In MACE 0.3.16, with MACE-MPA-0, the surface energy and mean nearest-neighbour distance were calculated for 8 films with (010) faces, and the table reports the results.

\begin{tabular}{lrrrr}
\hline
crystal & crystal structure & film & surface energy (J/m²) & mean nearest-neighbour distance (Å) \\
\hline
Ti3CN2(010) & C2/c & 4.5 Å & 3.37 & 2.0644 \\
V3Ga(010) & Cmmm & 4.2 Å & 1.79 & 2.4852 \\
TiSiGe(010) & C2/c & 12.5 Å & 1.45 & 2.5945 \\
HgPd2Pt(010) & C2/m & 7.3 Å & 1.27 & 2.7384 \\
TiTa2NbO8(010) & Imm2 & 3.4 Å & 1.10 & 1.9571 \\
Au2S3(010) & Fdd2 & 3.6 Å & 0.34 & 2.3269 \\
Sb4Te5Se(010) & Cm & 6.3 Å & 0.27 & 2.8011 \\
Zn4CdTeS4(010) & R3m & 4.0 Å & 0.20 & 2.3373 \\
\hline
\end{tabular}

The largest mean nearest-neighbour distance in the table belongs to Sb4Te5Se(010) (2.8011 Å), the smallest to TiTa2NbO8(010) (1.9571 Å). Between the surface energy and the mean nearest-neighbour distance, no clear relation can be seen in these results.